Listed below are 11 crystals that contain indium with their longitudinal speed of sound, Poisson's ratio and elastic constant C33, all calculated with PBEsol in VASP.

```
crystal	structure	longitudinal speed of sound (km/s)	Poisson's ratio	C33 (GPa)
Al2GaInN4	P4/mmm	8.2	0.23	348
YInN2	I4_1/amd	6.5	0.26	315
AlInCdO4	R3m	5.9	0.39	291
VInC2	R3m	6.0	0.36	248
YScAlInO6	R3	7.1	0.29	216
InBSbP	P3m1	5.1	0.25	206
Al3InAs2N2	P-4m2	6.1	0.30	143
Ga2In3As2P3	R3m	4.8	0.28	132
AlGa2InP4	P-42m	5.9	0.27	123
AlInSe3	R3c	4.4	0.32	111
Al2GaInSb4	R3m	4.1	0.28	97
```

Among all entries, AlInCdO4 shows the highest Poisson's ratio (0.39) and Al2GaInN4 the lowest (0.23). No clear relation between Poisson's ratio and longitudinal speed of sound appears in this table. Averaged over the 4 crystals that contain gallium, the Poisson's ratio is 0.27. For the rest, it is 0.31.